# Crystals of space group R-3 that contain oxygen: calculated maximum zone-centre phonon frequency without LO shift, lattice parameter c, minimum direct gap and electronic permittivity

Using r2SCAN+D3(BJ)-ATM as implemented in the unnamed code, we computed the maximum zone-centre phonon frequency without LO shift, lattice parameter c, minimum direct gap and electronic permittivity of 8 crystals of space group R-3 that contain oxygen. The table below summarizes these values.

```json
[
  {"crystal": "CaZnC2O6", "max. phonon at Γ, no LO shift (cm⁻¹)": 1429.5, "c (Å)": 15.9402, "minimum direct gap (eV)": 5.723, "electronic relative permittivity": 2.912},
  {"crystal": "ZnCdC2O6", "max. phonon at Γ, no LO shift (cm⁻¹)": 1412.8, "c (Å)": 15.5765, "minimum direct gap (eV)": 4.787, "electronic relative permittivity": 3.195},
  {"crystal": "CdGeO3", "max. phonon at Γ, no LO shift (cm⁻¹)": 709.2, "c (Å)": 14.9703, "minimum direct gap (eV)": 2.535, "electronic relative permittivity": 4.181},
  {"crystal": "Ba2LaTaO6", "max. phonon at Γ, no LO shift (cm⁻¹)": 790.4, "c (Å)": 14.7631, "minimum direct gap (eV)": 4.313, "electronic relative permittivity": 4.317},
  {"crystal": "TiZnO3", "max. phonon at Γ, no LO shift (cm⁻¹)": 709.5, "c (Å)": 13.8314, "minimum direct gap (eV)": 3.507, "electronic relative permittivity": 5.321},
  {"crystal": "ZnGeO3", "max. phonon at Γ, no LO shift (cm⁻¹)": 713.1, "c (Å)": 13.8111, "minimum direct gap (eV)": 3.410, "electronic relative permittivity": 3.998},
  {"crystal": "MgGeO3", "max. phonon at Γ, no LO shift (cm⁻¹)": 719.4, "c (Å)": 13.7086, "minimum direct gap (eV)": 5.056, "electronic relative permittivity": 3.372},
  {"crystal": "TeSeO6", "max. phonon at Γ, no LO shift (cm⁻¹)": 800.1, "c (Å)": 12.6251, "minimum direct gap (eV)": 1.690, "electronic relative permittivity": 5.332}
]
```

- Of all the entries, TeSeO6 reaches the highest electronic permittivity, 5.332, whereas CaZnC2O6 shows the lowest, 2.912.
- The electronic permittivity and the minimum direct gap largely run against each other, so a higher electronic permittivity mostly comes with a smaller minimum direct gap.
- An exception is Ba2LaTaO6: its electronic permittivity is higher than that of ZnGeO3 (4.317 against 3.998), yet its minimum direct gap is larger (4.313 eV against 3.410 eV).